Table of mean nearest-neighbour distance, maximum zone-centre phonon frequency without LO shift, minimum optical phonon frequency and density for crystals of two elements

The table lists mean nearest-neighbour distance, maximum zone-centre phonon frequency without LO shift, minimum optical phonon frequency and density for 10 crystals of two elements. All values were calculated with PET-OMat-S in UPET.

```
crystal            mean nearest-neighbour distance (Å)  max. phonon at Γ, no LO shift (cm⁻¹)  min. optical phonon at Γ (cm⁻¹)  density (g/cm³)
V2Al (P4_2/mnm)                                  2.484                                 451.3                            73.88            5.085
AuSi4 (Ccce)                                     2.461                                 369.9                           −29.14            6.246
Ru4Mo3 (R-3m)                                    2.729                                 219.6                            54.84           11.205
Co6Cu (P-3m1)                                    2.455                                 294.0                            31.57            9.032
ZrP (P6_3/mmc)                                   2.624                                 372.5                            99.77            5.420
SiGe2 (C2/m)                                     2.408                                 449.9                            88.53            4.256
VIr (P4/mmm)                                     2.673                                 227.3                           162.19           14.518
NiSb3 (Im-3)                                     2.587                                 212.2                            60.16            7.150
Cu2Pt (CdI2 type)                                2.569                                 244.9                            80.47           13.392
Co6Rh (Cmcm)                                     2.356                                 323.7                           −73.68            8.896
```

The maximum zone-centre phonon frequency without LO shift ranges from 212.2 cm⁻¹ for NiSb3 to 451.3 cm⁻¹ for V2Al. The maximum zone-centre phonon frequency without LO shift and the density tend to move in opposite directions in this table. The tendency fails for Cu2Pt and NiSb3. The maximum zone-centre phonon frequency without LO shift is 244.9 cm⁻¹ for Cu2Pt and 212.2 cm⁻¹ for NiSb3. The density is 13.392 g/cm³ for Cu2Pt and 7.150 g/cm³ for NiSb3, so that of Cu2Pt is higher. A negative value in this table stands for an imaginary phonon frequency. An imaginary frequency means that the structure is not stable in this form.